**Formation energy, mean nearest-neighbour distance, effective electron mass and band gap of crystals of space group Cm**

Here are formation energy, mean nearest-neighbour distance, effective electron mass and band gap for 18 crystals of space group Cm. Every value was calculated with r2SCAN, using the unnamed code.

```json
[
  {"crystal": "Sc2TiSiO7", "formation energy (eV/atom)": -3.500, "mean nearest-neighbour distance (Å)": 1.7738, "electron mass (mₑ)": 3.24, "band gap (eV)": 4.580},
  {"crystal": "Y2SiGeO7", "formation energy (eV/atom)": -3.170, "mean nearest-neighbour distance (Å)": 1.7785, "electron mass (mₑ)": 0.49, "band gap (eV)": 5.148},
  {"crystal": "ScAl2InO6", "formation energy (eV/atom)": -2.952, "mean nearest-neighbour distance (Å)": 1.9177, "electron mass (mₑ)": 0.38, "band gap (eV)": 4.009},
  {"crystal": "YAl2InO6", "formation energy (eV/atom)": -2.906, "mean nearest-neighbour distance (Å)": 1.9414, "electron mass (mₑ)": 0.35, "band gap (eV)": 3.370},
  {"crystal": "Mg3Al2SnO8", "formation energy (eV/atom)": -2.826, "mean nearest-neighbour distance (Å)": 1.9191, "electron mass (mₑ)": 0.37, "band gap (eV)": 3.665},
  {"crystal": "HfSnS4", "formation energy (eV/atom)": -0.952, "mean nearest-neighbour distance (Å)": 2.4509, "electron mass (mₑ)": 0.43, "band gap (eV)": 0.534},
  {"crystal": "K2Na2H4SeS3", "formation energy (eV/atom)": -0.821, "mean nearest-neighbour distance (Å)": 1.8647, "electron mass (mₑ)": 0.37, "band gap (eV)": 3.485},
  {"crystal": "Zn4Cd2TeSe2S3", "formation energy (eV/atom)": -0.774, "mean nearest-neighbour distance (Å)": 2.4323, "electron mass (mₑ)": 0.14, "band gap (eV)": 0.863},
  {"crystal": "ZnAlCuSe3", "formation energy (eV/atom)": -0.772, "mean nearest-neighbour distance (Å)": 2.3942, "electron mass (mₑ)": 0.14, "band gap (eV)": 1.034},
  {"crystal": "MgCd4Te4S", "formation energy (eV/atom)": -0.700, "mean nearest-neighbour distance (Å)": 2.7083, "electron mass (mₑ)": 0.13, "band gap (eV)": 1.353},
  {"crystal": "Zn4Cd2Te3S3", "formation energy (eV/atom)": -0.678, "mean nearest-neighbour distance (Å)": 2.4616, "electron mass (mₑ)": 0.14, "band gap (eV)": 1.007},
  {"crystal": "MgCd2Hg3S6", "formation energy (eV/atom)": -0.662, "mean nearest-neighbour distance (Å)": 2.5135, "electron mass (mₑ)": 0.10, "band gap (eV)": 0.761},
  {"crystal": "ZnCd2Hg2S5", "formation energy (eV/atom)": -0.610, "mean nearest-neighbour distance (Å)": 2.4645, "electron mass (mₑ)": 0.11, "band gap (eV)": 0.857},
  {"crystal": "Cd2HgSeS2", "formation energy (eV/atom)": -0.608, "mean nearest-neighbour distance (Å)": 2.5646, "electron mass (mₑ)": 0.08, "band gap (eV)": 0.713},
  {"crystal": "GaBP2", "formation energy (eV/atom)": -0.357, "mean nearest-neighbour distance (Å)": 2.0737, "electron mass (mₑ)": 0.31, "band gap (eV)": 1.205},
  {"crystal": "Ag10P2S8I3Cl", "formation energy (eV/atom)": -0.333, "mean nearest-neighbour distance (Å)": 2.3903, "electron mass (mₑ)": 0.22, "band gap (eV)": 1.503},
  {"crystal": "Al5Ga3Sb4As4", "formation energy (eV/atom)": -0.198, "mean nearest-neighbour distance (Å)": 2.5251, "electron mass (mₑ)": 0.20, "band gap (eV)": 0.398},
  {"crystal": "Al2GaBSb2As2", "formation energy (eV/atom)": -0.163, "mean nearest-neighbour distance (Å)": 2.3398, "electron mass (mₑ)": 0.08, "band gap (eV)": 0.457}
]
```

By and large, the effective electron mass is smaller for crystals whose mean nearest-neighbour distance is larger. Compare Al5Ga3Sb4As4 with Al2GaBSb2As2: Al5Ga3Sb4As4 has the larger mean nearest-neighbour distance, 2.5251 Å against 2.3398 Å, while its effective electron mass of 0.20 mₑ is larger than the 0.08 mₑ of Al2GaBSb2As2.

Splitting the table, the 5 crystals that contain oxygen average 0.97 mₑ in effective electron mass, and the others 0.19 mₑ. Take Sc2TiSiO7 and Y2SiGeO7: almost equal in mean nearest-neighbour distance, at 1.7738 Å and 1.7785 Å, but clearly apart in effective electron mass, at 3.24 mₑ and 0.49 mₑ.